Calculated mean nearest-neighbour distance, density and formation energy of crystals of space group C222

r2SCAN calculations performed in the unnamed code provide the mean nearest-neighbour distance, density and formation energy of the 16 crystals of space group C222 collected here. Of the quantities in the table, the mean atomic mass alone is fixed by the formula and is not a calculated result.

<table>
<tr><th>crystal</th><th>mean nearest-neighbour distance (Å)</th><th>density (g/cm³)</th><th>formation energy (eV/atom)</th><th>mean atomic mass (u)</th></tr>
<tr><td>WMo2Sn6</td><td>2.90</td><td>10.32</td><td>0.34</td><td>121</td></tr>
<tr><td>Al5InSb6</td><td>2.69</td><td>4.47</td><td>-0.26</td><td>82</td></tr>
<tr><td>Ta2NbSi2Ge4</td><td>2.61</td><td>9.52</td><td>-0.30</td><td>89</td></tr>
<tr><td>Ti2TaSi6</td><td>2.56</td><td>5.82</td><td>-0.51</td><td>49</td></tr>
<tr><td>NbW2Si6</td><td>2.55</td><td>8.48</td><td>-0.34</td><td>70</td></tr>
<tr><td>Ti2MoSi6</td><td>2.54</td><td>4.85</td><td>-0.51</td><td>40</td></tr>
<tr><td>TiMo2Si6</td><td>2.51</td><td>5.58</td><td>-0.47</td><td>45</td></tr>
<tr><td>TiVSi3Ge</td><td>2.51</td><td>5.18</td><td>-0.40</td><td>43</td></tr>
<tr><td>TiV2Si6</td><td>2.49</td><td>4.53</td><td>-0.48</td><td>35</td></tr>
<tr><td>Al5InAs6</td><td>2.47</td><td>4.08</td><td>-0.59</td><td>58</td></tr>
<tr><td>Al5InP6</td><td>2.39</td><td>2.83</td><td>-0.68</td><td>36</td></tr>
<tr><td>HfSn3O8</td><td>2.05</td><td>6.67</td><td>-2.27</td><td>55</td></tr>
<tr><td>Ge3Sn9O16</td><td>1.98</td><td>6.02</td><td>-1.54</td><td>55</td></tr>
<tr><td>Si3Sn9O16</td><td>1.91</td><td>5.81</td><td>-1.83</td><td>50</td></tr>
<tr><td>Hf2TiO6</td><td>1.87</td><td>4.05</td><td>-3.33</td><td>56</td></tr>
<tr><td>Si4GeSnO12</td><td>1.63</td><td>3.00</td><td>-2.51</td><td>28</td></tr>
</table>

A higher formation energy is, for most entries, accompanied by a larger mean nearest-neighbour distance. TiVSi3Ge and Ti2TaSi6 run counter to this tendency. With -0.40 eV/atom, TiVSi3Ge has a higher formation energy than Ti2TaSi6 with -0.51 eV/atom, but a smaller mean nearest-neighbour distance: 2.51 Å compared with 2.56 Å. Replacing one element successively by those below it in its group raises the mean nearest-neighbour distance at each step (Al5InP6 2.39 Å, Al5InAs6 2.47 Å, Al5InSb6 2.69 Å).